The table lists work function and density of states near the Fermi level for 7 films with (0001) faces that contain gallium, calculated with r2SCAN in GPAW 26.7.0. The crystal structures used here had been relaxed with PBEsol.

```
crystal          crystal structure                     film  work function (eV)  DOS within 0.2 eV of the Fermi level (states/eV per atom)
Ga3Pt2(0001)                     –  10 Å, Ga at the surface                4.32                                                      0.170
AlGa2Pt2(0001)                   –  10 Å, Al at the surface                4.17                                                      0.186
Ga2InPt2(0001)                   –  10 Å, In at the surface                3.75                                                      0.316
Ga2InAu2(0001)                   –  13 Å, Ga at the surface                4.22                                                      0.327
Ga2Pt2Ge(0001)                   –  10 Å, Ge at the surface                4.64                                                      0.468
Li3Ga2(0001)                  R-3m                    4.6 Å                2.77                                                      0.511
GaInAu2Sn(0001)                  –  13 Å, Sn at the surface                4.24                                                      0.527
```

Density of states near the Fermi level is highest for GaInAu2Sn(0001), at 0.527 states/eV per atom, and lowest for Ga3Pt2(0001), at 0.170 states/eV per atom. Within these crystals, density of states near the Fermi level says little about work function. The 4 crystals that contain platinum have a mean density of states near the Fermi level of 0.285 states/eV per atom. The others average 0.455 states/eV per atom.